Calculated shear modulus and Debye temperature of crystals of two elements

Below are shear modulus and Debye temperature of 12 crystals of two elements, calculated with GFN1-xTB using tblite. The column of mean atomic mass is taken from the formulas alone.

```
crystal,structure,shear modulus (GPa),elastic Debye temperature (K),mean atomic mass (u)
SiC5,P-3m1,274.68,1534.96,14.7
CrW7,C2/m,132.83,366.58,167.4
Ge4C,I-4m2,43.85,359.28,60.5
Si5Sn,Imm2,39.18,417.79,43.2
Si3Sn,R-3m,32.68,352.94,50.7
ZrSe2,Pca2_1,30.27,262.32,83.1
ZrSe2,P2_1/c,26.25,243.90,83.1
ZrSe2,I4_1/amd,25.93,247.05,83.1
GaAs,R-3m,25.55,262.28,72.3
SiSn,C2/m,24.81,260.88,73.4
SiSn5,P-3m1,15.56,179.97,103.6
AgBr,rock salt,10.84,152.25,93.9
```

The highest Debye temperature in the table belongs to SiC5, at 1534.96 K, and the lowest to AgBr, at 152.25 K. As a rule, the entries with a higher shear modulus are also those with a higher Debye temperature. ZrSe2 (P2_1/c) and GaAs go against this: ZrSe2 (P2_1/c) has the higher shear modulus of the two (26.25 GPa against 25.55 GPa), yet its Debye temperature is lower, 243.90 K against 262.28 K.